### Crystals that contain germanium: minimum direct gaps

Below are the minimum direct gaps of 10 crystals that contain germanium. They were calculated with the unnamed plane-wave code, using r2SCAN+SOC. Before these calculations, the structures had been relaxed with r2SCAN. The mean atomic mass followed from the formula and was not part of the calculated results.

| crystal | structure | minimum direct gap (eV) | mean atomic mass (u) |
|---|---|---|---|
| Si2GeO6 | C222 | 5.473 | 25 |
| Si7Ge | Pm | 0.573 | 34 |
| Ge2C3 | R-3m | 0.375 | 36 |
| ZnGeO3 | R-3 | 3.357 | 37 |
| ZnGeN2 | Pna2_1 | 2.296 | 42 |
| Ca3GeS | Pnma | 0.994 | 45 |
| Ca3GeS | Imma | 0.912 | 45 |
| Si3Ge2 | R-3m | 1.299 | 46 |
| CdGeP2 | I-42d | 1.244 | 62 |
| HgGeS | P3m1 | 1.632 | 102 |

Comparing minimum direct gap with mean atomic mass for these crystals gave no clear tendency in either direction. Of all entries, the minimum direct gap of Si2GeO6 was largest (5.473 eV), and that of Ge2C3 was smallest (0.375 eV).